# Point defects in crystals that contain selenium and their calculated distance to the site's neighbours and change in volume per atom

The following table presents calculated values of the distance to the site's neighbours and change in volume per atom for 10 point defects in crystals that contain selenium. The calculations were performed in SevenNet with SevenNet-0.

| crystal | crystal structure | defect | mean distance to neighbours (Å) | change in volume (%) |
|---|---|---|---|---|
| Zn6TeSeS4 | P3m1 | 16.7% Al | 2.41 | 1.6 |
| Zn3SeS2 | P3m1 | As-doped, cell of 24 atoms | 2.41 | 1.4 |
| InAgSe2 | P3m1 | P-doped, cell of 36 atoms | 2.43 | -0.7 |
| Zn4SeS3 | P3m1 | 25% As | 2.46 | -0.1 |
| Cr2Se3 | R-3 | 12.5% Co | 2.48 | -3.5 |
| Na3PSe4 | P-42_1c | Sb-doped, cell of 32 atoms | 2.53 | 1.6 |
| ZnCd3Se2S2 | P3m1 | Cl-doped, cell of 32 atoms | 2.80 | 0.4 |
| Mg3PbTe2Se2 | R3m | Cu-doped, cell of 32 atoms | 2.81 | -1.0 |
| CdSe | wurtzite | 5.56% I | 3.02 | 1.4 |
| Sn2SeS | R-3m | Br-doped, cell of 28 atoms | 3.19 | 3.5 |

No clear connection between the change in volume per atom and the distance to the site's neighbours can be discerned in these data.